Below are 11 point defects in crystals that contain titanium with their change in volume per atom and distance to the site's neighbours, as calculated in SevenNet with SevenNet-l3i5+D3(BJ).

| crystal | crystal structure | defect | change in volume (%) | mean distance to neighbours (Å) |
|---|---|---|---|---|
| Sr2ZrTiO6 | I4/m | La-doped, cell of 40 atoms | 0.17 | 2.8066 |
| SrTiO3 | I4/mcm | W-doped, cell of 40 atoms | -0.80 | 2.6970 |
| TiSnS4 | P3m1 | Bi-doped, cell of 24 atoms | 0.87 | 2.6526 |
| HfTiS4 | P3m1 | In-doped, cell of 24 atoms | 2.72 | 2.5942 |
| TiS2 | I4_1/amd | Zr-doped, cell of 24 atoms | 2.45 | 2.5300 |
| PbTiO3 | P4mm | 25% Bi | -1.43 | 2.5190 |
| TiPI | P3m1 | S-doped, cell of 27 atoms | -0.81 | 2.4129 |
| ZrTi2Pb3O9 | Pm | 11.1% N | 1.42 | 2.0949 |
| Sr2TiMnO6 | Fm-3m | F-doped, cell of 40 atoms | 1.27 | 2.0524 |
| HfTi3O8 | Cm | Nb-doped, cell of 36 atoms | 1.22 | 2.0144 |
| SrTiGeO5 | P2_1/c | Ga-doped, cell of 32 atoms | 0.32 | 1.8487 |

La-doped Sr2ZrTiO6 comes out with the largest distance to the site's neighbours, at 2.8066 Å, while Ga-doped SrTiGeO5 has the smallest distance to the site's neighbours, at 1.8487 Å. The change in volume per atom and the distance to the site's neighbours show no obvious trend against each other in this set.